The table below lists the calculated distance to the site's neighbours and change in volume per atom of 15 molybdenum-doped crystals. All values were obtained with MACE-MPA-0 in MACE.

```
crystal	crystal structure	defect	mean distance to neighbours (Å)	change in volume (%)
Zr3TiN4	Pm-3m	Mo-doped, cell of 32 atoms	2.3253	0.2
FeNi3	I4/mmm	Mo-doped, cell of 32 atoms	2.5388	1.2
HfNbCN	R3m	Mo-doped, cell of 28 atoms	2.2581	-0.8
TaW3Si8	P4/mmm	Mo-doped, cell of 24 atoms	2.6439	0.3
HfAl3	I4/mmm	Mo-doped, cell of 40 atoms	2.8310	-1.1
Cu2ZnSnS4	I-4	Mo-doped, cell of 32 atoms	2.3331	1.0
VCu3S4	P-43m	Mo-doped, cell of 32 atoms	2.2919	0.2
LiTaO3	Cmcm	Mo-doped, cell of 30 atoms	1.9697	-0.3
Al3GaO6	R3	Mo-doped, cell of 40 atoms	2.1142	3.2
W	Pm-3n	Mo-doped, cell of 32 atoms	2.8270	0.0
TaNbO5	Pmc2_1	Mo-doped, cell of 28 atoms	1.9274	0.7
Zr5C3N2	R-3m	Mo-doped, cell of 30 atoms	2.2969	-1.3
TiAl6W	P4/mmm	Mo-doped, cell of 32 atoms	2.7676	0.3
GaInO3	R32	Mo-doped, cell of 40 atoms	2.1602	0.0
FeB4	Pnnm	Mo-doped, cell of 40 atoms	2.2173	3.0
```

The largest distance to the site's neighbours in the table belongs to Mo-doped HfAl3 (2.8310 Å), and the smallest belongs to Mo-doped TaNbO5 (1.9274 Å). The data give no clear sign that the distance to the site's neighbours depends on the change in volume per atom in this set. For the 3 crystals that contain tungsten, the mean distance to the site's neighbours comes to 2.7462 Å, against 2.2720 Å for all others.